All values below are calculated results, not measurements: layer spacing, energy above the bulk and effective electron mass of 7 sheets that contain selenium, obtained with PBE+D3(BJ) using CP2K 2026.2.

| crystal | form | layer spacing (Å) | energy above the bulk (J/m²) | electron mass (mₑ) |
|---|---|---|---|---|
| Al2TeSe | 3 layers | 8.292 | 0.36 | 0.411 |
| SnSeS | 4 layers | 5.842 | 0.41 | 0.362 |
| SnSe2 | 2 layers | 5.934 | 0.39 | 0.312 |
| GaIn3Te2Se2 | 2 layers | 8.603 | 0.32 | 0.158 |
| GaSe | 2 layers | 8.062 | 0.32 | 0.140 |
| BiSb3Te2Se4 | 2 layers | 9.613 | 0.45 | 0.097 |
| BiSbTe2Se | 3 layers | 9.922 | 0.44 | 0.084 |

- Layer spacing and effective electron mass run against each other here: a larger layer spacing mostly comes with a smaller effective electron mass.
- Compare Al2TeSe with SnSe2: layer spacing 8.292 Å against 5.934 Å, so Al2TeSe has the larger layer spacing. Its effective electron mass, 0.411 mₑ, is still larger than the 0.312 mₑ of SnSe2.
- The effective electron mass of Al2TeSe is the largest in the set (0.411 mₑ), and that of BiSbTe2Se is the smallest (0.084 mₑ).